## Results for crystals of space group P2/m that contain tin: density of states near the Fermi level, lattice parameter c, lattice parameter b and density

For 8 crystals of space group P2/m that contain tin, density of states near the Fermi level, lattice parameter c, lattice parameter b and density were calculated with r2SCAN in the unnamed plane-wave code. The table sums up what came out.

```
crystal     DOS within 0.2 eV of the Fermi level (states/eV per atom)   c (Å)  b (Å)  density (g/cm³)
NaLiSn4As4                                                       0.27  9.2283  3.997            5.344
Ni2CuPdSn4                                                       0.44  6.9560  4.037            8.706
Ni2CuAgSn4                                                       0.39  7.0725  4.045            8.441
Ni2CuAuSn4                                                       0.42  7.0586  4.077            9.465
Ge3Sn                                                            0.05  7.2168  4.162            5.415
BeSnPb2Te4                                                       0.06  7.6932  4.420            7.211
ZnSnPb2Te4                                                       0.12  7.7701  4.440            7.378
HgSnPb2Te4                                                       0.22  7.8586  4.506            7.948
```

Sorting by density mostly sorts by density of states near the Fermi level as well: crystals with a higher density generally show a higher density of states near the Fermi level. BeSnPb2Te4 goes against this: its density is higher than that of NaLiSn4As4 (7.211 g/cm³ against 5.344 g/cm³), yet its density of states near the Fermi level is lower (0.06 states/eV per atom against 0.27 states/eV per atom). The density hardly differs between NaLiSn4As4 (5.344 g/cm³) and Ge3Sn (5.415 g/cm³), while the density of states near the Fermi level clearly does (0.27 states/eV per atom and 0.05 states/eV per atom).